The table below summarises the density of states near the Fermi level, work function and surface energy of 18 films that contain palladium. All values were obtained from PBEsol calculations performed in VASP 6.6.1.

\begin{tabular}{lrrrrr}
\hline
crystal & crystal structure & film & DOS within 0.2 eV of the Fermi level (states/eV per atom) & work function (eV) & surface energy (J/m²) \\
\hline
Ni4Pd(001) & C2/m & 5.3 Å & 1.86 & 4.686 & 2.78 \\
PdPt4(100) & C2/m & 4.0 Å & 1.84 & 5.741 & 2.19 \\
Ni2Pd(100) & Immm & 6.5 Å & 1.80 & 4.657 & 2.28 \\
Ni5Pd(100) & C2/m & 7.5 Å & 1.73 & 4.654 & 2.41 \\
PdIr(11-20) & R-3m & 9.5 Å & 1.62 & 5.024 & 2.62 \\
FeNi4Pd2(100) & C2/m & 4.2 Å & 1.59 & 4.823 & 2.20 \\
PdRu3(111) & Cu3Au type & 8.7 Å & 1.53 & 5.164 & 2.45 \\
Pd3Ir2(001) & Immm & 20.3 Å & 1.45 & 5.006 & 2.11 \\
YNbPd(110) & I4mm & 6.8 Å & 0.92 & 3.360 & 1.26 \\
Pd7Se2(010) & P2\_1/c & 5.3 Å & 0.90 & 4.755 & 1.16 \\
NiPd2IrGe2(100) & P4/nmm & 3.7 Å & 0.72 & 4.974 & 1.62 \\
Ag2PdSn(100) & Pmmn & 4.7 Å & 0.54 & 4.385 & 0.93 \\
PdSe(10-10) & NiAs type & 6.6 Å & 0.49 & 5.253 & 0.54 \\
InPd2(100) & Pnma & 8.4 Å & 0.45 & 4.365 & 1.40 \\
InNiPdSb(100) & Pmn2\_1 & 7.3 Å & 0.44 & 4.510 & 1.18 \\
PdSe2(010) & Pa-3 & 9.4 Å & 0.41 & 4.816 & 0.35 \\
LiPd2Sn(110) & Heusler & 8.9 Å & 0.40 & 4.342 & 1.05 \\
PdIrGe2(010) & Pmc2\_1 & 12.4 Å & 0.23 & 4.456 & 1.70 \\
\hline
\end{tabular}

Across the table, the density of states near the Fermi level spans from 0.23 states/eV per atom in PdIrGe2(010) up to 1.86 states/eV per atom in Ni4Pd(001). A higher density of states near the Fermi level is, for the most part, accompanied by a higher surface energy. Comparing Ag2PdSn(100) with PdIrGe2(010) illustrates a departure from the trend. With a density of states near the Fermi level of 0.54 states/eV per atom against 0.23 states/eV per atom, Ag2PdSn(100) might be expected to follow the pattern, yet its surface energy of 0.93 J/m² is lower than the 1.70 J/m² found for PdIrGe2(010). A further exception is found for PdPt4(100) and PdRu3(111): PdPt4(100) has the higher density of states near the Fermi level of the two (1.84 states/eV per atom against 1.53 states/eV per atom), yet its surface energy (2.19 J/m²) is lower than that of PdRu3(111) (2.45 J/m²). Averaged over the 3 crystals that contain selenium, the density of states near the Fermi level is 0.60 states/eV per atom. For the other crystals the mean is 1.14 states/eV per atom.